The table below lists mean nearest-neighbour distance and Fermi velocity for 17 crystals that contain nickel, calculated with PBEsol in VASP. Unlike the other columns, the mean atomic mass is taken from the formula rather than calculated.

```
crystal            mean nearest-neighbour distance (Å)  mean Fermi velocity (×10⁵ m/s)  mean atomic mass (u)
NiPd2Sn (P4/mmm)                                2.7481                             1.7                    98
NiCuRhRu (F-43m)                                2.5288                             1.8                    82
CoNi3 (I4/mmm)                                  2.4407                             2.6                    59
FeNi2Cu (R3m)                                   2.4584                             2.9                    59
NiAg (NiAs type)                                2.6662                             3.0                    83
NiIr (Cmmm)                                     2.5246                             3.0                   125
TaNiSi2 (I4/mmm)                                2.5689                             3.0                    74
CoNiSbI (P3m1)                                  2.5621                             3.0                    92
NiCuRu (P3m1)                                   2.5027                             3.1                    74
NiRh2Ru (P3m1)                                  2.5479                             3.1                    91
TiNiCu2 (F-43m)                                 2.5073                             3.2                    58
NiRh2 (I4/mmm)                                  2.5573                             3.5                    88
NiCu3 (P4/mmm)                                  2.4827                             5.0                    62
InNi (WC type)                                  2.6364                             5.2                    87
ZnNi2Ge (Heusler)                               2.4802                             6.4                    64
InNiCuSn (F-43m)                                2.8098                             7.1                    89
NiSi2 (P-3m1)                                   2.3433                             9.8                    38
```

The mean nearest-neighbour distance is largest for InNiCuSn, with 2.8098 Å, and smallest for NiSi2, with 2.3433 Å. On the whole, the mean nearest-neighbour distance rises with the mean atomic mass: where the mean atomic mass is higher, the mean nearest-neighbour distance is mostly larger too. Compare NiIr and NiAg: mean atomic mass 125 u and 83 u, mean nearest-neighbour distance 2.5246 Å and 2.6662 Å. Here the crystal with the higher mean atomic mass has the smaller mean nearest-neighbour distance, against the trend.